The table lists change in volume per atom and distance to the site's neighbours for 16 point defects in crystals that contain germanium, calculated with PBE in CP2K.

```
crystal     crystal structure                                                             defect  change in volume (%)  mean distance to neighbours (Å)
Si13Ge3                    Cm                                                            7.69% P                 -1.25                             2.35
GeO2                 P4_2/mnm                   6.25% F, −1.6% biaxial strain in the (001) plane                  2.76                             2.08
SiGe2Sn                  P3m1                                                             25% In                 -0.53                             2.61
Ge3N4                  P6_3/m                                          V-doped, cell of 28 atoms                  0.69                             1.87
SiGe6Sn5                 P31m                                         As-doped, cell of 36 atoms                  0.43                             2.72
Si3Ge4Sn                 Pmm2                                                             25% As                  1.52                             2.61
Si3Ge2SnC2                R3m                                                            12.5% P                  3.68                             2.48
Ge                    diamond                                          P-doped, cell of 32 atoms                  0.20                             2.47
SiGe4                   I-4m2                                                           12.5% Al                  0.94                             2.52
SiGe5                    Imm2  Sb-doped, +1% biaxial strain in the (001) plane, cell of 30 atoms                  1.69                             2.66
SiGe3                     R3m                                         Al-doped, cell of 28 atoms                  0.21                             2.48
TiSiGe                     P2                                                           8.33% Sc                  1.20                             2.94
ZrGeTe                 P4/nmm                                         Br-doped, cell of 24 atoms                 -0.31                             3.30
Si3Ge5Sn2                 R3m                                                              20% C                 -9.88                             2.31
Si3Ge5                   P3m1                                                              5% Ga                  0.00                             2.44
Si5Ge4Sn                 Imm2                                                             10% Ga                  1.06                             2.44
```

Of all entries, Br-doped ZrGeTe has the largest distance to the site's neighbours, 3.30 Å, and V-doped Ge3N4 the smallest distance to the site's neighbours, 1.87 Å. Between change in volume per atom and distance to the site's neighbours there is no evident correlation here.